In the table, 9 films with (10-11) faces are given with their surface energy and mean nearest-neighbour distance, which were obtained from SevenNet-l3i5 calculations in SevenNet.

```
crystal             crystal structure    film  surface energy (J/m²)  mean nearest-neighbour distance (Å)
Sc(10-11)                         hcp   5.0 Å                  0.855                                3.095
CaZn2Sb2(10-11)                 P-3m1   6.9 Å                  0.264                                2.746
GeSb2Te2Se2(10-11)               R-3m   3.5 Å                  0.227                                2.726
CuAu4(10-11)                     R-3m  10.1 Å                  0.894                                2.720
Ti(10-11)                      P6/mmm  15.9 Å                  0.922                                2.678
FeNi(10-11)                      R-3m   6.4 Å                  1.740                                2.423
Zr3O2(10-11)                     R-3c  11.5 Å                  0.658                                2.217
ZnGeO3(10-11)                     R-3  16.5 Å                  1.157                                1.883
Al2O3(10-11)                     R-3c   7.9 Å                  1.944                                1.784
```

Among the listed crystals, the mean nearest-neighbour distance is largest for Sc(10-11), at 3.095 Å, and smallest for Al2O3(10-11), at 1.784 Å. Crystals with a larger mean nearest-neighbour distance tend to have a lower surface energy. An exception is found for Sc(10-11) and GeSb2Te2Se2(10-11): the mean nearest-neighbour distance of Sc(10-11) is larger (3.095 Å against 2.726 Å), yet its surface energy is higher (0.855 J/m² against 0.227 J/m²). Likewise, CuAu4(10-11) is found to have a larger mean nearest-neighbour distance than Zr3O2(10-11) (2.720 Å and 2.217 Å, respectively), yet a surface energy that is higher (0.894 J/m² and 0.658 J/m²). The mean nearest-neighbour distance of GeSb2Te2Se2(10-11), 2.726 Å, is close to that of Ti(10-11), 2.678 Å. The surface energy, however, is 0.227 J/m² for GeSb2Te2Se2(10-11) and 0.922 J/m² for Ti(10-11).